### Data set: sheets that contain sulfur and their ionisation energy and electron affinity

Each row of the table is one of 9 sheets that contain sulfur. The columns give ionisation energy and electron affinity, calculated with HSE03 and the program VASP 6.6.1. Before these calculations, all structures had been relaxed with PBEsol.

<table>
<tr><th>crystal</th><th>ionisation energy (eV)</th><th>electron affinity (eV)</th></tr>
<tr><td>TiSn2S6</td><td>6.82</td><td>5.603</td></tr>
<tr><td>ZrTiSe2S2</td><td>5.66</td><td>5.304</td></tr>
<tr><td>Zr3Se2S4</td><td>6.49</td><td>5.083</td></tr>
<tr><td>Zr2TeSeS2</td><td>5.64</td><td>5.003</td></tr>
<tr><td>HfPtSe2S2</td><td>5.85</td><td>4.820</td></tr>
<tr><td>Sb4Se5S</td><td>6.01</td><td>4.573</td></tr>
<tr><td>PtS2</td><td>6.83</td><td>4.393</td></tr>
<tr><td>MoSeS</td><td>5.85</td><td>3.900</td></tr>
<tr><td>WS2</td><td>5.97</td><td>3.682</td></tr>
</table>

- Look at the column for the ionisation energy. Its largest entry, 6.83 eV, is that of PtS2. Its smallest entry, 5.64 eV, is that of Zr2TeSeS2.
- Now we compare the electron affinity with the ionisation energy. In this table, no clear relation between them can be seen.
- Split the table into two groups. The 6 crystals that contain selenium have a mean ionisation energy of 5.92 eV. The others have a mean of 6.54 eV.